### A survey of formation energy and mean nearest-neighbour distance in crystals that contain potassium

Calculations with MACE-MPA-0 in MACE 0.3.16 supplied the formation energy and mean nearest-neighbour distance for the 11 crystals that contain potassium listed here.

| crystal | formation energy (eV/atom) | mean nearest-neighbour distance (Å) |
|---|---|---|
| KScTi2O6 (Amm2) | -3.03 | 1.974 |
| KGaO2 (R-3m) | -1.82 | 2.219 |
| KMgAs (P6_3mc) | -0.49 | 2.853 |
| RbKTa2O6 (Amm2) | -2.77 | 2.148 |
| KPbAs (P6_3/mmc) | -0.19 | 3.168 |
| KHf2BiO6 (Fm-3m) | -2.71 | 2.233 |
| KAuC2N2 (R-3) | -0.18 | 1.587 |
| KYMgH6 (P3m1) | -0.31 | 2.033 |
| KLaZrSnO6 (I-4) | -2.78 | 2.196 |
| K2HfSb2S6 (P-3) | -0.96 | 2.657 |
| K4ZnCd3O6 (P1) | -1.30 | 2.275 |

Knowing the formation energy of one of these crystals says little about its mean nearest-neighbour distance. Among these crystals, KAuC2N2 has the highest formation energy, at -0.18 eV/atom, and KScTi2O6 the lowest, at -3.03 eV/atom.

Calculations of this kind cannot show whether all of these crystals can actually be made, and some of them exist only on paper.